Calculations with MACE-MPA-0, performed in MACE, provide the maximum zone-centre phonon frequency without LO shift, mean nearest-neighbour distance, elastic constant C12 and shear modulus of 8 crystals that contain platinum, which are shown in the table.

```json
[
  {"crystal": "Pt3Ir5Si4", "structure": "P3m1", "max. phonon at Γ, no LO shift (cm⁻¹)": 358.4, "mean nearest-neighbour distance (Å)": 2.43, "C12 (GPa)": 204.69, "shear modulus (GPa)": 62.6},
  {"crystal": "Ta3Pt3SiGe2", "structure": "P-6", "max. phonon at Γ, no LO shift (cm⁻¹)": 400.8, "mean nearest-neighbour distance (Å)": 2.50, "C12 (GPa)": 184.28, "shear modulus (GPa)": 57.6},
  {"crystal": "Al3CuPtIr", "structure": "P4mm", "max. phonon at Γ, no LO shift (cm⁻¹)": 345.3, "mean nearest-neighbour distance (Å)": 2.60, "C12 (GPa)": 169.08, "shear modulus (GPa)": 47.0},
  {"crystal": "Ni4Cu5Pt", "structure": "P4/mmm", "max. phonon at Γ, no LO shift (cm⁻¹)": 242.1, "mean nearest-neighbour distance (Å)": 2.48, "C12 (GPa)": 161.67, "shear modulus (GPa)": 44.4},
  {"crystal": "CoPt2RuSi8", "structure": "P4mm", "max. phonon at Γ, no LO shift (cm⁻¹)": 349.0, "mean nearest-neighbour distance (Å)": 2.41, "C12 (GPa)": 111.78, "shear modulus (GPa)": 15.3},
  {"crystal": "ScPtSb", "structure": "half-Heusler", "max. phonon at Γ, no LO shift (cm⁻¹)": 198.1, "mean nearest-neighbour distance (Å)": 2.76, "C12 (GPa)": 86.35, "shear modulus (GPa)": 50.0},
  {"crystal": "PtS", "structure": "P4_2/mmc", "max. phonon at Γ, no LO shift (cm⁻¹)": 393.5, "mean nearest-neighbour distance (Å)": 2.34, "C12 (GPa)": 58.71, "shear modulus (GPa)": 27.1},
  {"crystal": "LaGa2FePt", "structure": "I-4m2", "max. phonon at Γ, no LO shift (cm⁻¹)": 191.9, "mean nearest-neighbour distance (Å)": 2.66, "C12 (GPa)": 41.75, "shear modulus (GPa)": 28.5}
]
```

Crystals with a higher elastic constant C12 tend to have a higher shear modulus as well, although the relation is not strict. The comparison of Ni4Cu5Pt with ScPtSb runs against this pattern. Although Ni4Cu5Pt has a higher elastic constant C12 (161.67 GPa versus 86.35 GPa), its shear modulus of 44.4 GPa is lower than that of ScPtSb (50.0 GPa). Of all the entries, CoPt2RuSi8 shows the lowest shear modulus and Pt3Ir5Si4 the highest, with values of 15.3 GPa and 62.6 GPa respectively.